### Mean nearest-neighbour distance, maximum zone-centre phonon frequency without LO shift and Young's modulus computed for crystals of space group Pmmn

The data set contains 10 crystals of space group Pmmn. For each, the mean nearest-neighbour distance, maximum zone-centre phonon frequency without LO shift and Young's modulus were calculated with PET-OMat-S, using UPET.

| crystal | mean nearest-neighbour distance (Å) | max. phonon at Γ, no LO shift (cm⁻¹) | Young's modulus (GPa) |
|---|---|---|---|
| Cu3Pb | 2.583 | 210.78 | 49.00 |
| WSiGe | 2.637 | 401.66 | 329.06 |
| TiNiSi2 | 2.383 | 408.32 | 160.14 |
| Li2VAlO4 | 1.884 | 732.27 | 142.83 |
| Cu3Ag | 2.581 | 216.96 | 81.19 |
| Ag2PdSn | 2.846 | 161.37 | 58.20 |
| CoCu2Sn | 2.584 | 234.24 | 98.98 |
| Co3Ag | 2.480 | 245.09 | 125.97 |
| Ni3Ru | 2.530 | 276.58 | 212.30 |
| Cu3Bi | 2.595 | 213.78 | 78.92 |

Values of the Young's modulus lie between 49.00 GPa, for Cu3Pb, and 329.06 GPa, for WSiGe. Across the table, the maximum zone-centre phonon frequency without LO shift mostly rises with the Young's modulus, though not in every case. One case that departs from this is WSiGe, whose Young's modulus of 329.06 GPa exceeds the 142.83 GPa of Li2VAlO4, while its maximum zone-centre phonon frequency without LO shift of 401.66 cm⁻¹ is lower than the 732.27 cm⁻¹ of Li2VAlO4. The 4 crystals that contain copper have a mean Young's modulus of 77.02 GPa, compared with 171.42 GPa for the others.